**Values of distance to the site's neighbours and change in volume per atom for point defects in crystals that contain germanium**

This table contains calculated distance to the site's neighbours and change in volume per atom for 10 point defects in crystals that contain germanium. Method: PBE. Code: CP2K 2026.2.

| crystal | crystal structure | defect | mean distance to neighbours (Å) | change in volume (%) |
|---|---|---|---|---|
| Si4Ge3Sn2C3 | P3m1 | 11.1% N | 1.85 | 0.41 |
| Si9Ge7 | P3m1 | 4.76% As | 2.49 | 0.24 |
| Si4Ge7Sn | P3m1 | As-doped, cell of 36 atoms | 2.56 | 1.35 |
| Si5GeSn4 | R3m | 6.67% P | 2.57 | 0.09 |
| Si8Ge7C | Amm2 | 7.14% Sb | 2.58 | 1.43 |
| Si3Ge5C2 | Cm | 20% Sb | 2.67 | 5.15 |
| Si2GeSn | R3m | 14.3% Sb, −2.4% biaxial strain in the (0001) plane | 2.71 | 1.13 |
| Ge3TeSeS | Cm | Sb-doped, cell of 24 atoms | 2.78 | 0.43 |
| Ti3NbSi2Ge2 | Pmmm | 12.5% Sb | 2.99 | 2.37 |
| ZrGeTe | P4/nmm | Br-doped, cell of 24 atoms | 3.30 | −0.31 |

The distance to the site's neighbours does not follow the change in volume per atom in any consistent way here. No crystal in the table exceeds Si3Ge5C2 with 20% Sb in change in volume per atom (5.15 %), and none falls below Br-doped ZrGeTe (−0.31 %). Crystals that contain carbon (3 in the table) average 2.33 % in change in volume per atom, against 0.76 % for the others.